# Formation energy and density of states near the Fermi level of crystals of three elements

We calculated the formation energy and density of states near the Fermi level of 10 crystals of three elements. The method was r2SCAN-L, and the runs were done in VASP 6.6.1. The mean atomic mass is given by the composition. The calculations do not produce it.

<table>
<tr><th>crystal</th><th>structure</th><th>formation energy (eV/atom)</th><th>DOS within 0.2 eV of the Fermi level (states/eV per atom)</th><th>mean atomic mass (u)</th></tr>
<tr><td>Ru4SiGe</td><td>P4/mmm</td><td>0.0748</td><td>1.322</td><td>84</td></tr>
<tr><td>W3Mo2C5</td><td>P-6m2</td><td>−0.2112</td><td>0.173</td><td>80</td></tr>
<tr><td>Y3Mg2Sn</td><td>P-3m1</td><td>−0.3670</td><td>0.647</td><td>72</td></tr>
<tr><td>Nb3AlCu2</td><td>P4/mmm</td><td>−0.0722</td><td>0.669</td><td>72</td></tr>
<tr><td>Co6NiPd</td><td>Pmm2</td><td>0.0419</td><td>0.907</td><td>65</td></tr>
<tr><td>Ti2VGe6</td><td>C222</td><td>−0.2358</td><td>0.409</td><td>65</td></tr>
<tr><td>Al2Cu3Ag</td><td>P3m1</td><td>−0.0220</td><td>0.308</td><td>59</td></tr>
<tr><td>Zr3C2N</td><td>I4/mmm</td><td>−1.3495</td><td>0.221</td><td>52</td></tr>
<tr><td>ScNbC2</td><td>R-3m</td><td>−0.7868</td><td>0.149</td><td>40</td></tr>
<tr><td>CaCrO2</td><td>P4/mmm</td><td>−2.3859</td><td>0.521</td><td>31</td></tr>
</table>

Ru4SiGe has the highest formation energy here, 0.0748 eV/atom. CaCrO2 has the lowest, −2.3859 eV/atom. Now compare the mean atomic mass with the formation energy. Crystals whose mean atomic mass is higher mostly have a higher formation energy too. This is a tendency, not a strict rule.

Y3Mg2Sn and Al2Cu3Ag break the pattern. The mean atomic mass of Y3Mg2Sn is higher: 72 u against 59 u. But its formation energy is lower: −0.3670 eV/atom against −0.0220 eV/atom. The same thing happens with W3Mo2C5 and Co6NiPd. W3Mo2C5 has a mean atomic mass of 80 u, and Co6NiPd has 65 u. That gives W3Mo2C5 the higher mean atomic mass. But in formation energy it is −0.2112 eV/atom against 0.0419 eV/atom, so W3Mo2C5's formation energy is lower.